Selected crystals of two elements and their calculated band gap, formation energy and density

The table below lists the band gap, formation energy and density of 9 crystals of two elements. All values were calculated with PBE+D3 in GPAW 26.7.0.

```json
[
  {"crystal": "Na2H", "structure": "CdI2 type", "band gap (eV)": 0.0, "formation energy (eV/atom)": -0.0590, "density (g/cm³)": 1.282},
  {"crystal": "AuSn", "structure": "NiAs type", "band gap (eV)": 0.0, "formation energy (eV/atom)": -0.1405, "density (g/cm³)": 11.468},
  {"crystal": "BiSb", "structure": "rock salt", "band gap (eV)": 0.0, "formation energy (eV/atom)": 0.0397, "density (g/cm³)": 8.601},
  {"crystal": "GaP", "structure": "R-3m", "band gap (eV)": 0.8, "formation energy (eV/atom)": -0.3178, "density (g/cm³)": 3.975},
  {"crystal": "SnS2", "structure": "P6_3mc", "band gap (eV)": 1.2, "formation energy (eV/atom)": -0.4979, "density (g/cm³)": 4.349},
  {"crystal": "GeO2", "structure": "rutile", "band gap (eV)": 1.3, "formation energy (eV/atom)": -1.6864, "density (g/cm³)": 5.995},
  {"crystal": "SiS2", "structure": "CdI2 type", "band gap (eV)": 1.3, "formation energy (eV/atom)": -0.6548, "density (g/cm³)": 2.781},
  {"crystal": "GaS", "structure": "P6_3mc", "band gap (eV)": 1.5, "formation energy (eV/atom)": -0.7334, "density (g/cm³)": 3.809},
  {"crystal": "SnS2", "structure": "I-42d", "band gap (eV)": 1.7, "formation energy (eV/atom)": -0.4185, "density (g/cm³)": 3.686}
]
```

Taken as a group, the 4 crystals that contain sulfur reach a mean band gap of 1.4 eV. The mean for the rest of the table is 0.4 eV. The table shows a tendency for the band gap to decrease as the formation energy increases, such that crystals with a higher formation energy mostly have a smaller band gap. A counterexample is provided by SnS2 (I-42d) and GeO2. With a formation energy of -0.4185 eV/atom, SnS2 (I-42d) exceeds the -1.6864 eV/atom of GeO2 in this respect, yet its band gap is larger: 1.7 eV, as opposed to 1.3 eV for GeO2.